Single layers that contain bromine: band gap and net spin moment per atom

We calculated the band gap and net spin moment per atom of 6 single layers that contain bromine. The method was PBEsol, and the runs were done in FLEUR. All structures had already been relaxed with r2SCAN. The values here were calculated on those structures.

| crystal | band gap (eV) | net moment per atom (μB) |
|---|---|---|
| Zn3CoBr8 | 0.3 | 0.250 |
| Zn3NiBr8 | 1.0 | 0.167 |
| Zn3FeBr8 | 0.0 | 0.333 |
| Cr2Br3Cl3 | 1.5 | 0.750 |
| MnBrO | 0.0 | 1.333 |
| Cr2IBr3Cl2 | 1.4 | 0.750 |

Sorting by net spin moment per atom does not sort the band gap. The two look unrelated in this set of crystals. MnBrO has the largest net spin moment per atom here, 1.333 μB. Zn3NiBr8 has the smallest, 0.167 μB.